# Crystals that contain sulfur: band gap and effective electron mass

Calculations with LDA in Quantum ESPRESSO gave the band gap and effective electron mass shown here for 17 crystals that contain sulfur. The crystal structures were relaxed beforehand with PBEsol.

```
crystal         structure  band gap (eV)  electron mass (mₑ)
ZrHfS4                 Pc            0.9               0.850
ZrS2               Pca2_1            0.8               0.823
LiSiBS4               I-4            2.8               0.493
Na6AsPSe4S4            P1            0.9               0.483
Zr2CdHgS6             R32            0.7               0.382
Au2GeS3              Fdd2            0.5               0.380
Tl2Au2SnS4           Ibam            0.8               0.376
Na2MgSeS       I2_12_12_1            2.3               0.254
MgS           zinc blende            3.2               0.247
Mg3CdS4             P-43m            2.5               0.221
NaIn2AgS4            C2/m            0.7               0.144
MgHgS2              P-4m2            0.9               0.132
MgZnCd2Se2S2         P3m1            1.2               0.120
CdS              wurtzite            0.9               0.102
CdS                P6_3mc            0.8               0.098
CdS           zinc blende            0.8               0.095
Cd4SeS3                Pm            0.7               0.083
```

The data give no consistent trend of effective electron mass with band gap. Among the 3 crystals that contain zirconium, the effective electron mass averages 0.685 mₑ. The other crystals average 0.231 mₑ. Across the table, the effective electron mass ranges from 0.083 mₑ for Cd4SeS3 to 0.850 mₑ for ZrHfS4.